# Worked example: distance to the site's neighbours and gap between filled and empty levels of point defects in crystals that contain gallium

The distance to the site's neighbours and gap between filled and empty levels of 6 point defects in crystals that contain gallium were calculated with r2SCAN+D3(BJ). The program was the unnamed code. The results are in the table.

| crystal | crystal structure | defect | mean distance to neighbours (Å) | gap between filled and empty levels (eV) |
|---|---|---|---|---|
| GaCuSe2 | I-42d | O-doped, cell of 40 atoms | 2.2548 | 0.6 |
| GaInN2 | Cm | P-doped, cell of 36 atoms | 2.3144 | 0.5 |
| GaAgO2 | Pna2_1 | S-doped, cell of 32 atoms | 2.2484 | 0.4 |
| GaInP2 | R3m | Cd-doped, cell of 28 atoms | 2.5022 | 0.0 |
| GaInTeSe | R3m | Bi-doped, cell of 28 atoms | 2.6882 | 0.0 |
| Ga2SnI6 | R3 | Bi-doped, cell of 36 atoms | 3.2775 | 0.0 |

The gap between filled and empty levels and the distance to the site's neighbours mostly move in opposite ways. A crystal with a larger gap between filled and empty levels usually has a smaller distance to the site's neighbours. Not every pair follows the trend. Take O-doped GaCuSe2 and S-doped GaAgO2, with a gap between filled and empty levels of 0.6 eV and 0.4 eV. The distance to the site's neighbours values are 2.2548 Å and 2.2484 Å. So the distance to the site's neighbours of O-doped GaCuSe2 is larger, against the trend.